Calculated values of densities of states near the Fermi level for 8 crystals that contain bismuth follow. Method: PBE+SOC. Program: FLEUR. Geometries come from a prior relaxation with PBEsol. The mean atomic mass is not calculated but follows from the formula.

| crystal | structure | DOS within 0.2 eV of the Fermi level (states/eV per atom) | mean atomic mass (u) |
|---|---|---|---|
| InTl2Bi3 | P-3m1 | 0.505 | 192 |
| InTlBi2 | P4/mmm | 0.532 | 184 |
| NaAu4Bi2 | R-3m | 0.323 | 176 |
| GaTlBi2 | P4/mmm | 0.516 | 173 |
| AlTlBi2 | P4/mmm | 0.546 | 162 |
| Ga2InBi3 | P-3m1 | 0.508 | 147 |
| La2Pd2Bi | P4/mbm | 0.659 | 140 |
| NaAg4Bi2 | R-3m | 0.288 | 125 |

The density of states near the Fermi level ranges from 0.288 states/eV per atom for NaAg4Bi2 to 0.659 states/eV per atom for La2Pd2Bi. Across these crystals, mean atomic mass and density of states near the Fermi level vary without a clear connection. Down the group, the density of states near the Fermi level changes without a steady direction: AlTlBi2 0.546 states/eV per atom, GaTlBi2 0.516 states/eV per atom, InTlBi2 0.532 states/eV per atom.